Listed below are 12 films with (111) faces with their mean nearest-neighbour distance and surface energy, as computed with PET-OMat-S in UPET.

```
crystal     crystal structure    film  mean nearest-neighbour distance (Å)  surface energy (J/m²)
Cr(111)                   bcc   6.5 Å                                 2.35                  3.613
Ni(111)                   fcc  10.0 Å                                 2.46                  2.047
Nb3Sn(111)         Cu3Au type   9.6 Å                                 2.88                  1.555
YB6(111)                Pm-3m   9.3 Å                                 1.80                  1.430
Cu(111)                   fcc  22.7 Å                                 2.55                  1.422
Co3Ag(111)         Cu3Au type   8.5 Å                                 2.47                  1.377
ZnPt3(111)         Cu3Au type   9.1 Å                                 2.73                  1.337
LiPd3(111)         Cu3Au type   6.7 Å                                 2.72                  1.140
Ag3Pd(111)         Cu3Au type   4.7 Å                                 2.80                  0.888
Au(111)                   fcc   7.1 Å                                 2.94                  0.656
LiZn(111)               Fd-3m  17.8 Å                                 2.62                  0.649
La3In(111)         Cu3Au type   8.8 Å                                 3.48                  0.614
```

The surface energy ranges from 0.614 J/m² for La3In(111) to 3.613 J/m² for Cr(111). The table shows a tendency for the surface energy and the mean nearest-neighbour distance to vary in opposite directions. Nb3Sn(111) departs from this tendency: its surface energy is higher than that of LiZn(111) (1.555 J/m² against 0.649 J/m²), yet its mean nearest-neighbour distance is larger (2.88 Å against 2.62 Å).